# Computed mean nearest-neighbour distance and density of selected crystals of space group Pmmm

We calculated the mean nearest-neighbour distance and density of 12 crystals of space group Pmmm with PET-OMAD-S, using UPET 0.3.1. The results are summarized in the table.

\begin{tabular}{lrr}
\hline
crystal & mean nearest-neighbour distance (Å) & density (g/cm³) \\
\hline
Zn3TeC & 2.184 & 6.5 \\
Ta3WC4 & 2.201 & 14.9 \\
Hf2TiAlC4 & 2.220 & 8.9 \\
TaNbV2Si4 & 2.500 & 7.2 \\
HfTi2TaSi4 & 2.603 & 7.7 \\
Na6SeC & 2.611 & 1.7 \\
TiTaCo2Rh2Ru2 & 2.628 & 11.9 \\
Ti2Nb2PdSi3 & 2.629 & 6.6 \\
PdRh & 2.659 & 12.4 \\
In3Ag12Au & 2.887 & 10.9 \\
Sn4TeSeS2 & 2.943 & 5.9 \\
Ba2AuSbSe4 & 2.948 & 6.3 \\
\hline
\end{tabular}

Knowing the mean nearest-neighbour distance of a crystal here says little about its density. The highest density in the table belongs to Ta3WC4, at 14.9 g/cm³, and the lowest to Na6SeC, at 1.7 g/cm³.